A table of 11 point defects in crystals that contain nitrogen is given below, with the maximum gap near the Fermi level and defect formation energy of each. These quantities were computed with r2SCAN, and VASP 6.6.1 was used for the calculations.

| crystal | crystal structure | defect | max. gap near the Fermi level (eV) | defect formation energy (eV) |
|---|---|---|---|---|
| B6PN5 | R3 | B vacancy (site 4 of 4), cell of 47 atoms | 3.768 | 5.03 |
| AlBN2 | P3m1 | B vacancy, cell of 35 atoms | 3.431 | 6.34 |
| AlGaB4N6 | Pm | F interstitial, cell of 25 atoms | 3.167 | 2.95 |
| AlN | wurtzite | Al interstitial, cell of 49 atoms | 2.166 | 13.60 |
| Si3Ge3N8 | P31c | Ge interstitial, cell of 29 atoms | 2.042 | 4.88 |
| SiGe5N8 | Pm | Cu interstitial, cell of 29 atoms | 2.024 | 3.72 |
| SiGe4SnN8 | C2/m | Si-on-Ge antisite (6-fold site), cell of 28 atoms | 1.942 | −2.26 |
| GaInN2 | Cm | N vacancy (site 6 of 6), cell of 35 atoms | 1.625 | 2.46 |
| Y2ScInN4 | I-4m2 | Y-on-Sc antisite, cell of 32 atoms | 1.242 | 0.19 |
| Sc3Al2GaN6 | R3 | N vacancy (site 2 of 4), cell of 23 atoms | 1.129 | 4.62 |
| Ti5SiN8 | I-4 | N interstitial, cell of 29 atoms | 0.411 | 1.93 |

When the crystals are compared in pairs, the one with the higher defect formation energy usually also has the larger maximum gap near the Fermi level. An exception to this tendency is formed by the N vacancy in Sc3Al2GaN6 and the Si-on-Ge antisite in SiGe4SnN8. The defect formation energy of the N vacancy in Sc3Al2GaN6 is higher (4.62 eV against −2.26 eV), yet its maximum gap near the Fermi level (1.129 eV) is smaller than that of the Si-on-Ge antisite in SiGe4SnN8 (1.942 eV). The maximum gap near the Fermi level ranges from 0.411 eV for the N interstitial in Ti5SiN8 to 3.768 eV for the B vacancy in B6PN5. All defects considered here are neutral. Their energies refer to atoms exchanged with the pure elements.